## Table of crystals that contain copper with mean nearest-neighbour distance, density and transverse speed of sound

We calculate mean nearest-neighbour distance, density and transverse speed of sound for 12 crystals that contain copper with SevenNet-0+D3(BJ), running SevenNet 0.13.0, and list the results below. We take the mean atomic mass from the formula, not from the calculations.

| crystal | structure | mean nearest-neighbour distance (Å) | density (g/cm³) | mean atomic mass (u) | transverse speed of sound (km/s) |
|---|---|---|---|---|---|
| In2CuAgS4 | Ama2 | 2.348 | 4.864 | 66.16 | 1.53 |
| TaCuO3 | R-3c | 1.993 | 8.724 | 58.50 | 2.63 |
| Y2Cu3BiO6 | C2/m | 1.945 | 5.837 | 56.12 | 1.85 |
| GaCuS2 | Ama2 | 2.252 | 4.445 | 49.35 | 2.25 |
| Y2InCu3O6 | C2/m | 1.935 | 5.375 | 48.27 | 1.83 |
| GaInCu2O4 | P-3m1 | 1.913 | 6.242 | 46.95 | 2.19 |
| GaInCu2O4 | Pmma | 1.907 | 6.208 | 46.95 | 2.41 |
| CuBSeS | I2_12_12_1 | 2.044 | 5.105 | 46.35 | 2.48 |
| AlInCu2O4 | Imm2 | 1.898 | 5.779 | 41.61 | 2.74 |
| NbCuO3 | R-3c | 1.985 | 6.036 | 40.89 | 2.92 |
| ScGaCu2O4 | P-3m1 | 1.895 | 5.325 | 38.22 | 2.60 |
| AlGaCu2O4 | C2/m | 1.887 | 5.671 | 35.97 | 3.20 |

The table shows the transverse speed of sound mostly running against the mean atomic mass: higher mean atomic mass, lower transverse speed of sound. TaCuO3 and GaInCu2O4 (P-3m1) do not fit the tendency. With the higher mean atomic mass (58.50 u against 46.95 u), TaCuO3 still has the higher transverse speed of sound (2.63 km/s against 2.19 km/s). AlGaCu2O4 has the highest transverse speed of sound in the table, at 3.20 km/s, and In2CuAgS4 the lowest, at 1.53 km/s.